Distance to the site's neighbours and density of states near the Fermi level of point defects in crystals that contain tungsten

For 13 point defects in crystals that contain tungsten we compute the distance to the site's neighbours and density of states near the Fermi level with PBEsol, using VASP, and collect the results in the table below.

```
crystal    crystal structure                                             defect  mean distance to neighbours (Å)  DOS within 0.4 eV of the Fermi level (states/eV per atom)
Nb2W2Mo                   Cm                                             25% Zr                             2.82                                                       0.68
WTe2                       –                                    12.5% Nb, sheet                             2.81                                                       0.26
PtRhW6                P4/mmm                         Zn-doped, cell of 32 atoms                             2.78                                                       0.80
WMo                     Cmmm                                             25% Nb                             2.74                                                       0.49
NbW2MoSi8               Cmmm                                           12.5% Ga                             2.66                                                       0.30
WSi2                  I4/mmm  5.56% Ga, −0.5% biaxial strain in the (001) plane                             2.63                                                       0.17
NbW2CN2                 Amm2                                              25% O                             2.24                                                       0.40
W4MoN5                 P-6m2                          B-doped, cell of 40 atoms                             2.19                                                       0.49
WMoN2                   P3m1                                           12.5% Ta                             2.15                                                       0.36
WN                  wurtzite                                           12.5% Ti                             2.02                                                       0.64
WB2                 P6_3/mmc                                            12.5% O                             1.94                                                       0.34
WO2                   rutile                                            12.5% N                             1.94                                                       0.34
WSiC2                   P3m1                          N-doped, cell of 32 atoms                             1.92                                                       0.35
```

In this table the density of states near the Fermi level and the distance to the site's neighbours show no clear relation. For the density of states near the Fermi level, Zn-doped PtRhW6 marks the upper end of the table at 0.80 states/eV per atom, and WSi2 with 5.56% Ga marks the lower end at 0.17 states/eV per atom. The mean density of states near the Fermi level is 0.27 states/eV per atom among the 3 crystals that contain silicon and 0.48 states/eV per atom among the others.